**Computed values of formation energy and band gap for crystals that contain aluminium**

Listed below are the calculated formation energy and band gap of 12 crystals that contain aluminium. All values come from PBEsol calculations carried out in Quantum ESPRESSO.

```
crystal      structure  formation energy (eV/atom)  band gap (eV)
ScAlN2          Pmc2_1                       -1.60           1.62
BaZrAl2O6       P2_1/c                       -3.08           3.97
Al2BAs3           Imm2                       -0.17           0.62
Al2W5Mo          P-4m2                       -0.11           0.00
Al2Ga2Sb3N       P-4m2                        0.10           0.00
AlAu2           I4/mmm                       -0.35           0.00
AlBSb2            P3m1                        0.33           0.00
Al3Ga2As2P3         Cm                       -0.45           1.32
Ti2AlNi2Sb         R3m                       -0.59           0.51
Al3Ga4Sb7          R3m                       -0.12           0.32
AlInSbP          P-4m2                       -0.17           0.15
ScAl3In2N6        P31m                       -0.96           2.12
```

Among the crystals listed, 5 contain antimony. Their mean band gap is 0.20 eV, compared with 1.38 eV for the rest. The band gap broadly runs against the formation energy: where the formation energy is higher, the band gap is mostly smaller. One exception concerns Al3Ga4Sb7 and AlAu2. The formation energy is higher for Al3Ga4Sb7 (-0.12 eV/atom) than for AlAu2 (-0.35 eV/atom), while the band gap of Al3Ga4Sb7, at 0.32 eV, is larger than that of AlAu2, at 0.00 eV.